**Calculated values for crystals of three elements: effective hole mass, band gap and density**

The table that follows gives calculated values of effective hole mass, band gap and density for 15 crystals of three elements. All calculations were run in the unnamed plane-wave code with r2SCAN+rVV10.

```
crystal,hole mass (mₑ),band gap (eV),density (g/cm³)
As4Te3S3 (R3m),0.2,0.323,5.37
Al2GaAs3 (Cmc2_1),0.3,1.635,4.26
Cd4HgS5 (Imm2),0.3,1.085,5.35
ZrPtSe4 (P2/m),0.4,0.333,7.09
WMoO4 (P-6m2),0.5,0.508,8.44
ZnMoN2 (P6_3/mmc),0.8,0.496,8.10
Hf3TiS8 (P-3m1),0.9,0.685,5.37
MgGe5O6 (Pmm2),0.9,0.776,4.65
ScB2N3 (Fmm2),1.1,1.163,3.04
Ge7SnS8 (Cm),1.1,1.287,4.24
SnSeO4 (Pnma),1.4,3.346,4.77
H4SeC7 (Pbca),1.5,2.683,2.05
ZrSi3O8 (P3m1),1.7,4.856,2.13
Pb4SO3 (Pm),2.6,2.020,8.55
V2MoO8 (Cm),2.6,1.307,3.80
```

Similar as they are in band gap (1.287 eV for Ge7SnS8, 1.307 eV for V2MoO8), these two crystals are far apart in effective hole mass (1.1 mₑ and 2.6 mₑ). The table shows a general tendency for the effective hole mass to rise with the band gap, even if individual crystals depart from it. The tendency is not without exceptions. Thus Al2GaAs3 has a larger band gap than Hf3TiS8 (1.635 eV against 0.685 eV), yet its effective hole mass is smaller: 0.3 mₑ compared with 0.9 mₑ. Splitting the table, one finds a mean effective hole mass of 1.6 mₑ among the 6 crystals that contain oxygen and of 0.7 mₑ among the others.